# Crystals that contain platinum: density and Debye temperature

For 7 crystals that contain platinum, we calculated the density and Debye temperature with PET-OMat-S in UPET 0.3.1, and the results are collected in the table below.

| crystal | structure | density (g/cm³) | elastic Debye temperature (K) |
|---|---|---|---|
| Nb2PtIrW4 | Pm | 16.555 | 332.3 |
| Pt4B3 | C2/c | 15.717 | 282.3 |
| Li2Pd7Pt7 | Cm | 14.694 | 270.0 |
| CoNiPt6Si8 | Cm | 10.831 | 344.9 |
| Fe4Co2NiPt | Amm2 | 10.219 | 317.8 |
| CoPtSi2 | P4mm | 9.852 | 369.6 |
| Ti2PtSi2 | P4/mbm | 7.735 | 459.0 |

At 16.555 g/cm³, the density of Nb2PtIrW4 is the highest in the table. That of Ti2PtSi2, 7.735 g/cm³, is the lowest. Across the table, density and Debye temperature broadly move in opposite directions. One departure from this trend involves Nb2PtIrW4 and Li2Pd7Pt7: although the density of Nb2PtIrW4 is higher (16.555 g/cm³ versus 14.694 g/cm³), its Debye temperature, 332.3 K, is higher than that of Li2Pd7Pt7, 270.0 K. The 3 crystals that contain silicon have a mean density of 9.473 g/cm³, compared with 14.296 g/cm³ for the rest.